Values of mean nearest-neighbour distance and density for 15 crystals of two elements are given below. They were computed with the unnamed code using PBE. The mean atomic mass is not a calculated result. It follows from the chemical formula.

```json
[
  {"crystal": "Na2O", "structure": "P6_3/mmc", "mean nearest-neighbour distance (Å)": 2.415, "density (g/cm³)": 2.506, "mean atomic mass (u)": 20.66},
  {"crystal": "Be12Pt", "structure": "I4/mmm", "mean nearest-neighbour distance (Å)": 2.159, "density (g/cm³)": 4.587, "mean atomic mass (u)": 23.33},
  {"crystal": "TiO2", "structure": "fluorite", "mean nearest-neighbour distance (Å)": 2.091, "density (g/cm³)": 4.708, "mean atomic mass (u)": 26.62},
  {"crystal": "MgIn", "structure": "WC type", "mean nearest-neighbour distance (Å)": 3.128, "density (g/cm³)": 4.739, "mean atomic mass (u)": 69.56},
  {"crystal": "Ge3Sn", "structure": "P2/m", "mean nearest-neighbour distance (Å)": 2.540, "density (g/cm³)": 5.193, "mean atomic mass (u)": 84.15},
  {"crystal": "TaAl4", "structure": "C2/m", "mean nearest-neighbour distance (Å)": 2.789, "density (g/cm³)": 5.651, "mean atomic mass (u)": 57.78},
  {"crystal": "MoO2", "structure": "P4_2/mnm", "mean nearest-neighbour distance (Å)": 2.013, "density (g/cm³)": 6.100, "mean atomic mass (u)": 42.65},
  {"crystal": "Cu2Te", "structure": "Cmcm", "mean nearest-neighbour distance (Å)": 2.519, "density (g/cm³)": 6.625, "mean atomic mass (u)": 84.90},
  {"crystal": "NiSe", "structure": "NiAs type", "mean nearest-neighbour distance (Å)": 2.504, "density (g/cm³)": 7.383, "mean atomic mass (u)": 68.83},
  {"crystal": "FeAs2", "structure": "Pnnm", "mean nearest-neighbour distance (Å)": 2.361, "density (g/cm³)": 7.451, "mean atomic mass (u)": 68.56},
  {"crystal": "Cu5Au", "structure": "P2/m", "mean nearest-neighbour distance (Å)": 2.569, "density (g/cm³)": 10.857, "mean atomic mass (u)": 85.78},
  {"crystal": "Hg3Bi2", "structure": "P-3m1", "mean nearest-neighbour distance (Å)": 3.127, "density (g/cm³)": 11.118, "mean atomic mass (u)": 203.95},
  {"crystal": "TaMo3", "structure": "Pmma", "mean nearest-neighbour distance (Å)": 2.751, "density (g/cm³)": 11.922, "mean atomic mass (u)": 117.20},
  {"crystal": "PtSn", "structure": "NiAs type", "mean nearest-neighbour distance (Å)": 2.768, "density (g/cm³)": 12.476, "mean atomic mass (u)": 156.90},
  {"crystal": "RhIr5", "structure": "Pmm2", "mean nearest-neighbour distance (Å)": 2.721, "density (g/cm³)": 20.340, "mean atomic mass (u)": 177.34}
]
```

Of all entries, MgIn has the largest mean nearest-neighbour distance, at 3.128 Å, and MoO2 the smallest, at 2.013 Å. Crystals with a larger mean nearest-neighbour distance tend to have a higher mean atomic mass. One exception: mean nearest-neighbour distance is 3.128 Å for MgIn and 2.721 Å for RhIr5, while mean atomic mass is 69.56 u for MgIn and 177.34 u for RhIr5, so the mean atomic mass of MgIn is lower despite its larger mean nearest-neighbour distance. For TaAl4 and PtSn, mean nearest-neighbour distance is nearly the same, 2.789 Å and 2.768 Å. Mean atomic mass, at 57.78 u and 156.90 u, is clearly different.